## Table of distance to the site's neighbours and change in volume per atom for point defects in crystals that contain gallium

This table contains calculated values of distance to the site's neighbours and change in volume per atom for 10 point defects in crystals that contain gallium. The calculations used CHGNet 0.3.0+D3(BJ) and were carried out in the chgnet package.

| crystal | crystal structure | defect | mean distance to neighbours (Å) | change in volume (%) |
|---|---|---|---|---|
| Al2GaAs3 | I-4m2 | 6.67% S | 2.41 | -0.954 |
| Sc2AlGaO6 | R3 | Ce-doped, cell of 40 atoms | 2.29 | 2.054 |
| GaAlP2 | Cm | 25% Ni, +0.8% biaxial strain in the (001) plane | 2.20 | -2.978 |
| Ga2TeS | P-6m2 | 25% Zn, +1.5% biaxial strain in the (0001) plane | 2.57 | -0.082 |
| GaInN2 | P-4m2 | Sn-doped, cell of 32 atoms | 2.09 | 1.996 |
| Ga2SeS | P3m1 | 4.17% Zn | 2.43 | -0.050 |
| Ga3InS4 | P3m1 | Zn-doped, cell of 32 atoms | 2.35 | -0.310 |
| Ga4SeS3 | P3m1 | Cd-doped, cell of 32 atoms | 2.52 | 1.547 |
| ZnAlGaO4 | R3m | 25% N | 1.87 | 0.975 |
| GaIn2P3 | Imm2 | Mg-doped, cell of 30 atoms | 2.48 | -0.297 |

Sorting the entries by change in volume per atom does not produce any recognizable order in distance to the site's neighbours.